**Net spin moment per atom and surface energy for a set of films with (110) faces**

This table holds 8 films with (110) faces. The net spin moment per atom and surface energy shown for each were calculated with PBE in Quantum ESPRESSO 7.5.

```
crystal	crystal structure	film	net moment per atom (μB)	surface energy (J/m²)
MnCo3(110)	Pmmm	8.1 Å	2.079	2.04
FeNi(110)	P4/mmm	8.9 Å	1.724	2.36
BeFeNi2(110)	P4/mmm	3.6 Å	0.872	2.35
VCrO4(110)	Cmcm	9.3 Å	0.500	1.32
FeH4Cl2O2(110)	C2/m	17.3 Å	0.444	0.08
Ti2CrN3(110)	I4/mmm	6.3 Å	0.424	1.08
CrCoIrPb(110)	F-43m	4.5 Å	0.179	0.81
Ta2CoMo(110)	Heusler	8.9 Å	0.123	2.50
```

The highest surface energy in the table belongs to Ta2CoMo(110) (2.50 J/m²), the lowest to FeH4Cl2O2(110) (0.08 J/m²). Among these crystals, knowing the net spin moment per atom tells me little about the surface energy. Averaged over the 3 crystals that contain chromium, the surface energy is 1.07 J/m², against 1.87 J/m² for the rest.